### Calculated gap between filled and empty levels and maximum atomic spin moment of nitrogen-doped crystals

Below are 9 nitrogen-doped crystals. Their gap between filled and empty levels and maximum atomic spin moment were calculated using SCAN as implemented in VASP 6.6.1. The geometries used here come from an earlier relaxation with PBEsol.

| crystal | crystal structure | defect | gap between filled and empty levels (eV) | max. spin moment of an atom (μB) |
|---|---|---|---|---|
| Li2AlFeO4 | Pmn2_1 | N-doped, cell of 32 atoms | 1.313 | 4.036 |
| GeO2 | Pnnm | N-doped, −1% biaxial strain in the (100) plane, cell of 24 atoms | 1.635 | 0.634 |
| GeSn3O8 | Pmmm | N-doped, cell of 24 atoms | 1.409 | 0.626 |
| ScInSi2O7 | C2 | N-doped, cell of 33 atoms | 1.597 | 0.571 |
| Ta2O5 | C2/m | N-doped, cell of 28 atoms | 1.813 | 0.571 |
| La2TaNbO8 | C2 | N-doped, cell of 24 atoms | 1.263 | 0.534 |
| ZrO2 | P4_2/nmc | N-doped, cell of 24 atoms | 0.873 | 0.497 |
| Mg3ZnO4 | Pmm2 | N-doped, cell of 32 atoms | 0.055 | 0.317 |
| Bi2SO2 | I4/mmm | N-doped, cell of 25 atoms | 0.000 | 0.142 |

The maximum atomic spin moment generally follows the gap between filled and empty levels: where one is larger, the other is usually larger. Not every pair fits. N-doped Ta2O5 has a gap between filled and empty levels of 1.813 eV and N-doped Li2AlFeO4 one of 1.313 eV, yet the maximum atomic spin moment of N-doped Ta2O5 (0.571 μB) is smaller than that of N-doped Li2AlFeO4 (4.036 μB). The gap between filled and empty levels ranges from 0.000 eV for N-doped Bi2SO2 to 1.813 eV for N-doped Ta2O5.